Calculations with MACE-MPA-0 in MACE provide the change in volume per atom and distance to the site's neighbours of the 11 point defects in crystals that contain arsenic compiled below.

```json
[
  {"crystal": "Ga3AlAs4", "crystal structure": "Cm", "defect": "Ge-doped, cell of 32 atoms", "change in volume (%)": -0.3, "mean distance to neighbours (Å)": 2.5002},
  {"crystal": "AlIn2AsN2", "crystal structure": "Pm", "defect": "Cd-doped, cell of 24 atoms", "change in volume (%)": 4.7, "mean distance to neighbours (Å)": 2.4258},
  {"crystal": "ScAl2Ga3As6", "crystal structure": "P31m", "defect": "Mg-doped, cell of 36 atoms", "change in volume (%)": 1.2, "mean distance to neighbours (Å)": 2.5904},
  {"crystal": "In2SbAs", "crystal structure": "P-4m2", "defect": "12.5% Ge, +2% biaxial strain in the (001) plane", "change in volume (%)": 0.0, "mean distance to neighbours (Å)": 2.6858},
  {"crystal": "Al5Sb4As", "crystal structure": "R3m", "defect": "Sn-doped, cell of 40 atoms", "change in volume (%)": 0.4, "mean distance to neighbours (Å)": 2.6756},
  {"crystal": "K5AuAs2", "crystal structure": "P6_3/mmc", "defect": "Ge-doped, cell of 32 atoms", "change in volume (%)": 1.1, "mean distance to neighbours (Å)": 2.4819},
  {"crystal": "AlIn3AsP3", "crystal structure": "P3m1", "defect": "16.7% Si", "change in volume (%)": 1.2, "mean distance to neighbours (Å)": 2.5437},
  {"crystal": "Al5GaAs2N4", "crystal structure": "P3m1", "defect": "O-doped, cell of 48 atoms", "change in volume (%)": 0.7, "mean distance to neighbours (Å)": 2.0712},
  {"crystal": "Al3Ga3As2N4", "crystal structure": "Cm", "defect": "C-doped, cell of 24 atoms", "change in volume (%)": -0.3, "mean distance to neighbours (Å)": 2.0381},
  {"crystal": "Cu3AsSe4", "crystal structure": "I-42m", "defect": "8.33% Zn", "change in volume (%)": 1.4, "mean distance to neighbours (Å)": 2.5056},
  {"crystal": "MgSnAs2", "crystal structure": "I-42d", "defect": "Sb-doped, cell of 32 atoms", "change in volume (%)": 1.5, "mean distance to neighbours (Å)": 2.7746}
]
```

The table reveals no consistent connection between change in volume per atom and distance to the site's neighbours. The mean change in volume per atom is 2.0 % among the 3 crystals that contain indium and 0.7 % among the remainder.